We calculate the effective electron mass and density of 13 crystals of space group R-3m with PBE, using CP2K 2026.2, and collect the results in the table below.

\begin{tabular}{lrr}
\hline
crystal & electron mass (mₑ) & density (g/cm³) \\
\hline
YTlS2 & 1.08 & 5.59 \\
CaPbF4 & 0.58 & 5.52 \\
KLuF4 & 0.54 & 4.98 \\
LiAg3O2 & 2.32 & 5.90 \\
NaSbS2 & 0.23 & 3.69 \\
Sc4GaN5 & 0.32 & 4.76 \\
CaMgO2 & 0.36 & 3.34 \\
CuRhO2 & 0.52 & 6.75 \\
SrMgS2 & 0.43 & 3.23 \\
Sc3Al2N5 & 0.34 & 4.18 \\
Hf5SiN8 & 0.33 & 9.83 \\
CsNaCl2 & 0.41 & 2.84 \\
K6CrRhF12 & 6.74 & 2.87 \\
\hline
\end{tabular}

The density is highest for Hf5SiN8, at 9.83 g/cm³, and lowest for CsNaCl2, at 2.84 g/cm³. Comparing the effective electron mass with the density, we see no consistent pattern. The mean density is 6.26 g/cm³ among the 3 crystals that contain nitrogen and 4.47 g/cm³ among the others. Volumes from PBE tend to be slightly larger than measured values, so the densities are slightly too low.